Crystals that contain aluminium: calculated mean nearest-neighbour distance and minimum optical phonon frequency

The table below lists the mean nearest-neighbour distance and minimum optical phonon frequency of 7 crystals that contain aluminium, all calculated with r2SCAN in the unnamed plane-wave code.

| crystal | mean nearest-neighbour distance (Å) | min. optical phonon at Γ (cm⁻¹) |
|---|---|---|
| AlGa2N3 (Imm2) | 1.907 | 180 |
| TiAl2Co (Heusler) | 2.609 | 164 |
| Zr4Al2CN (P-3m1) | 2.460 | 74 |
| LiAl2AgS4 (I-4) | 2.320 | 69 |
| AlGa2InSb4 (P3m1) | 2.685 | 33 |
| LiAlS2 (P6_3/mmc) | 2.296 | -155 |
| Al3In2N5 (Immm) | 2.095 | -158 |

Of all the crystals listed, AlGa2N3 has the highest minimum optical phonon frequency (180 cm⁻¹) and Al3In2N5 the lowest (-158 cm⁻¹). The minimum optical phonon frequency and the mean nearest-neighbour distance do not appear to be connected in any evident way here.

In this table, a negative phonon frequency should be read as an imaginary frequency, and an imaginary frequency tells us that the structure is not stable in this form.